This section collects formation energy and band gap for 7 crystals of space group P-3m1 that contain silver. The values are results of r2SCAN calculations carried out with GPAW.

```
crystal	formation energy (eV/atom)	band gap (eV)
Y3Zn2Ag	-0.387	0.00
In3Ag2Au3Pd4	-0.328	0.00
MgAl2AgAu2	-0.380	0.00
NaAgCl2	-1.359	2.16
RbAgCl2	-1.363	3.09
CsAgCl2	-1.350	3.16
KAgCl2	-1.385	3.18
```

There is a general tendency for the formation energy to be lower in crystals whose band gap is larger. Against this trend, CsAgCl2 has a larger band gap than NaAgCl2 (3.16 eV versus 2.16 eV), and still the formation energy of CsAgCl2 is higher: -1.350 eV/atom against -1.359 eV/atom. Along the series NaAgCl2 2.16 eV, KAgCl2 3.18 eV, RbAgCl2 3.09 eV, CsAgCl2 3.16 eV, the steps down the group do not all shift the band gap the same way.